Listed are 15 crystals of two elements and their minimum direct gaps. The calculations used LDA and were carried out in ABINIT. Relaxation of the structures was done earlier, using PBEsol. The mean atomic mass is given for reference. It is derived from the formula, not computed.

| crystal | mean atomic mass (u) | minimum direct gap (eV) |
|---|---|---|
| MgH2 (rutile) | 8.8 | 4.28 |
| CO2 (rutile) | 14.7 | 0.96 |
| Li2S (antifluorite) | 15.3 | 4.07 |
| SiC3 (P3m1) | 16.0 | 3.53 |
| SiC (Amm2) | 20.0 | 0.32 |
| BP (zinc blende) | 20.9 | 3.40 |
| TiO2 (P2_1/c) | 26.6 | 2.28 |
| TiO2 (P4_2/nmc) | 26.6 | 2.44 |
| Sc2O3 (R-3c) | 27.6 | 4.26 |
| Ga2O3 (R-3c) | 37.5 | 3.01 |
| BaF2 (fluorite) | 58.4 | 6.69 |
| HfO2 (rutile) | 70.2 | 3.85 |
| HfO2 (P2_1/c) | 70.2 | 4.01 |
| HfS2 (P2_1/c) | 80.9 | 1.07 |
| HfSe2 (P2_1/c) | 112.1 | 0.78 |

Between the mean atomic mass and the minimum direct gap, this table shows no clear connection. Crystals that contain carbon, 3 in all, average 1.60 eV in minimum direct gap, against 3.35 eV for the rest.